Crystals of three elements compared by density of states near the Fermi level and mean nearest-neighbour distance

Below are 10 crystals of three elements with their density of states near the Fermi level and mean nearest-neighbour distance, as calculated using GPAW 26.7.0 with PBE. The mean atomic mass is not a calculated result. It follows directly from the formula.

| crystal | structure | DOS within 0.2 eV of the Fermi level (states/eV per atom) | mean atomic mass (u) | mean nearest-neighbour distance (Å) |
|---|---|---|---|---|
| W2Si3Ge | Cm | 0.13 | 87.43 | 2.6223 |
| Pd6SiGe2 | P-6 | 0.22 | 90.21 | 2.5034 |
| Al5Ni2Cu3 | P4/mmm | 0.23 | 44.29 | 2.5363 |
| InAg2Au | P3m1 | 0.23 | 131.88 | 2.9373 |
| Li2AgSn | Heusler | 0.30 | 60.12 | 2.8319 |
| MgCu3S4 | P4mm | 0.31 | 42.90 | 2.3527 |
| BSbP2 | P-4m2 | 0.33 | 48.63 | 2.2091 |
| NiRuSi4 | R-3m | 0.35 | 45.35 | 2.3774 |
| Ti5TaC4 | P3m1 | 0.52 | 46.83 | 2.1100 |
| Fe2CoNi | P3m1 | 1.02 | 57.33 | 2.5023 |

Where mean nearest-neighbour distance is larger, density of states near the Fermi level is usually lower. One exception: Li2AgSn has the larger mean nearest-neighbour distance (2.8319 Å against 2.5034 Å for Pd6SiGe2), yet its density of states near the Fermi level (0.30 states/eV per atom) is higher than that of Pd6SiGe2 (0.22 states/eV per atom).